### Calculated mean nearest-neighbour distance, surface energy and work function across films with (11-20) faces

For 14 films with (11-20) faces, the table gives the mean nearest-neighbour distance, surface energy and work function that Quantum ESPRESSO 7.5 yields at the PBEsol level.

| crystal | crystal structure | film | mean nearest-neighbour distance (Å) | surface energy (J/m²) | work function (eV) |
|---|---|---|---|---|---|
| ZnCoAsBr(11-20) | R3m | 7.0 Å | 2.341 | 0.190 | 4.458 |
| InAg(11-20) | P3m1 | 7.8 Å | 2.786 | 0.576 | 4.026 |
| LaY(11-20) | WC type | 10.9 Å | 3.470 | 0.957 | 2.910 |
| TiS(11-20) | WC type | 11.3 Å | 2.419 | 2.013 | 3.613 |
| WN(11-20) | WC type | 11.4 Å | 2.132 | 2.065 | 4.534 |
| TaCu(11-20) | R-3m | 5.5 Å | 2.547 | 2.159 | 3.744 |
| LiCoO2(11-20) | R-3m | 5.6 Å | 1.867 | 2.311 | 4.360 |
| MoN(11-20) | WC type | 4.3 Å | 2.071 | 2.368 | 4.160 |
| TiNbCN(11-20) | P3m1 | 7.4 Å | 2.057 | 2.659 | 3.732 |
| Nb2CN(11-20) | P-6m2 | 4.5 Å | 2.096 | 3.036 | 3.981 |
| Nb2C(11-20) | CdI2 type | 4.7 Å | 2.087 | 3.244 | 3.484 |
| ZrHfC2(11-20) | R-3m | 6.6 Å | 2.164 | 3.599 | 3.244 |
| ZrB2(11-20) | P6/mmm | 6.3 Å | 1.991 | 3.773 | 4.006 |
| TiB2(11-20) | P6/mmm | 6.0 Å | 1.914 | 4.387 | 4.696 |

A higher surface energy tends to go with a smaller mean nearest-neighbour distance in this set. An exception is ZrHfC2(11-20), whose surface energy of 3.599 J/m² is higher than that of LiCoO2(11-20) (2.311 J/m²), while its mean nearest-neighbour distance, 2.164 Å, is larger than that of LiCoO2(11-20), 1.867 Å. The mean nearest-neighbour distance ranges from 1.867 Å for LiCoO2(11-20) to 3.470 Å for LaY(11-20).